### Point defects in crystals that contain aluminium: gap between filled and empty levels and defect formation energy

The table gives gap between filled and empty levels and defect formation energy for 14 point defects in crystals that contain aluminium, calculated with r2SCAN in VASP.

```
crystal       crystal structure                                             defect  gap between filled and empty levels (eV)  defect formation energy (eV)
ScAl2InN4                  P3m1                  Li interstitial, cell of 33 atoms                                      0.00                           1.5
Al4AsP3                    Amm2                  Cu interstitial, cell of 33 atoms                                      0.00                           2.1
AlP                    wurtzite                  Al interstitial, cell of 37 atoms                                      0.00                           3.8
Al2GaIn2P5                  R3m                  Al interstitial, cell of 31 atoms                                      0.00                           3.3
Al5B2P7                    Imm2          P vacancy (next to 2 B), cell of 27 atoms                                      0.00                           4.2
Al2Ga5Sb7                  Imm2                  Li interstitial, cell of 29 atoms                                      0.00                           0.1
Al3In3Sb4As2               P3m1  Al-on-In antisite (site 1 of 3), cell of 48 atoms                                      0.05                          -0.1
Al4GaP5                    Imm2   P-on-Al antisite (site 2 of 2), cell of 30 atoms                                      0.22                           3.5
AlAs                zinc blende                As-on-Al antisite, cell of 54 atoms                                      0.44                           3.9
Sc3AlGa2N6                   Cm         Ga vacancy (site 1 of 2), cell of 35 atoms                                      0.46                           6.8
Al5GaAs3P3                 P3m1   As-on-P antisite (site 3 of 3), cell of 48 atoms                                      1.64                           0.2
AlIn3P4                   P-43m                Al-on-In antisite, cell of 32 atoms                                      1.72                          -0.7
Li3AlGa2O6                 C2/m  Ga-on-Li antisite (site 2 of 2), cell of 36 atoms                                      1.87                           6.3
Sc3AlN4                   P-43m                Al-on-Sc antisite, cell of 32 atoms                                      2.91                           0.7
```

Across these crystals, defect formation energy and gap between filled and empty levels appear unrelated. The defects are neutral, and their energies are for atoms exchanged with the pure elements.